For 15 crystals of space group Fddd, volume per atom and formation energy were calculated with PBE using VASP. The results are given below. Mean atomic mass is given for reference and is fixed by the formula of each crystal.

| crystal | volume per atom (Å³) | formation energy (eV/atom) | mean atomic mass (u) |
|---|---|---|---|
| KFe6Au4 | 17.9 | 0.29 | 105.64 |
| NaC8 | 11.1 | -0.10 | 13.23 |
| In2Ir | 20.5 | -0.16 | 140.62 |
| PrMn2C2 | 12.2 | -0.18 | 54.96 |
| NdMn2B2 | 13.5 | -0.22 | 55.15 |
| ScCr2C2 | 11.2 | -0.26 | 34.59 |
| CaNi2B2 | 12.6 | -0.27 | 35.82 |
| SrNi2Si4 | 18.4 | -0.28 | 45.34 |
| DyMn2C2 | 11.5 | -0.29 | 59.28 |
| Ba2CoSi3 | 24.9 | -0.34 | 69.64 |
| KNi2P4 | 17.1 | -0.40 | 40.05 |
| Er2MnGe3 | 20.0 | -0.51 | 101.22 |
| Ba2NiGe3 | 26.6 | -0.53 | 91.87 |
| K2Ag2GeSe4 | 29.2 | -0.64 | 75.83 |
| Al2Ru | 14.0 | -0.70 | 51.68 |

Where the mean atomic mass is higher, the volume per atom is usually larger too. The tendency does not hold for DyMn2C2 compared with KNi2P4. With mean atomic mass values of 59.28 u and 40.05 u, their volumes per atom are 11.5 Å³ and 17.1 Å³, so the volume per atom of DyMn2C2 is smaller. Likewise, KFe6Au4 has a higher mean atomic mass than Ba2CoSi3 (105.64 u against 69.64 u) and yet a volume per atom that is smaller (17.9 Å³ against 24.9 Å³). Of all entries, K2Ag2GeSe4 shows the largest volume per atom (29.2 Å³) and NaC8 the smallest (11.1 Å³). Mean volume per atom: 25.3 Å³ for the 3 crystals that contain germanium, 15.4 Å³ for the remaining ones.